Crystals that contain caesium, minimum direct gap, volume per atom and effective electron mass from calculation

Listed are 7 crystals that contain caesium with their minimum direct gap, volume per atom and effective electron mass, as calculated with PBE in CP2K 2026.2. Measured volumes are usually slightly smaller than those from PBE, so its densities are slightly too low.

| crystal | structure | minimum direct gap (eV) | volume per atom (Å³) | electron mass (mₑ) |
|---|---|---|---|---|
| CsSrBr3 | P1 | 4.35 | 43.905 | 0.366 |
| CsLi3O2 | P-3m1 | 2.04 | 23.021 | 0.491 |
| Cs2Pb2Br3Cl3 | P-4m2 | 1.88 | 41.240 | 0.244 |
| CsCu2I3 | Cmcm | 1.81 | 39.658 | 0.283 |
| CsRbAu2 | P4/mmm | 1.76 | 40.230 | 0.278 |
| Cs2Pd2PtS4 | Fmmm | 1.31 | 28.768 | 1.386 |
| CsPt2Se3 | R-3m | 1.03 | 30.355 | 0.410 |

The effective electron mass ranges from 0.244 mₑ for Cs2Pb2Br3Cl3 to 1.386 mₑ for Cs2Pd2PtS4. The effective electron mass broadly runs against the volume per atom: crystals whose volume per atom is larger mostly have a smaller effective electron mass. The tendency does not hold for CsSrBr3 and CsRbAu2: the volume per atom of CsSrBr3 is larger (43.905 Å³ against 40.230 Å³), while its effective electron mass is larger (0.366 mₑ against 0.278 mₑ).